Table of maximum shift of a host atom, outward shift of the neighbours and defect formation energy: point defects in crystals that contain scandium

I used VASP with r2SCAN to calculate the maximum shift of a host atom, outward shift of the neighbours and defect formation energy of the 8 point defects in crystals that contain scandium in this table.

```
crystal,crystal structure,defect,max. shift of a host atom (Å),mean outward shift of neighbours (Å),defect formation energy (eV)
Sc5Al3N8,P-6m2,"Al-on-Sc antisite (site 3 of 3), cell of 48 atoms",0.133,-0.12,0.63
ScNiSb,half-Heusler,"Ni vacancy, cell of 23 atoms",0.105,-0.04,1.06
Sc3C2F,P-3m1,"C vacancy, cell of 23 atoms",0.128,0.08,2.26
ScGaN2,P3m1,"Ga-on-Sc antisite, cell of 36 atoms",0.118,-0.11,2.41
Sc5GaN6,P-6m2,"N vacancy (site 4 of 4), cell of 35 atoms",0.122,0.06,2.83
Sc3AlN4,C2/m,"N vacancy (next to 1 Al and 5 Sc), cell of 31 atoms",0.123,0.07,4.10
Sc2CO,R-3m,"Sc vacancy, cell of 27 atoms",0.200,0.14,7.30
Sc2AlN3,Cmcm,"Sc vacancy (site 1 of 2), cell of 23 atoms",0.182,0.09,9.93
```

The Sc vacancy in Sc2CO has the largest outward shift of the neighbours in the table, 0.14 Å, and the Al-on-Sc antisite in Sc5Al3N8 has the smallest outward shift of the neighbours, −0.12 Å. Sorting by defect formation energy roughly sorts by outward shift of the neighbours too, since higher defect formation energies tend to come with larger outward shifts of the neighbours. The N vacancy in Sc5GaN6 and the C vacancy in Sc3C2F go against this. The N vacancy in Sc5GaN6 has the higher defect formation energy of the two, 2.83 eV compared with 2.26 eV, but its outward shift of the neighbours, 0.06 Å, is smaller than the 0.08 Å of the C vacancy in Sc3C2F.

Defect energies are for neutral defects, with atoms exchanged with the pure elements.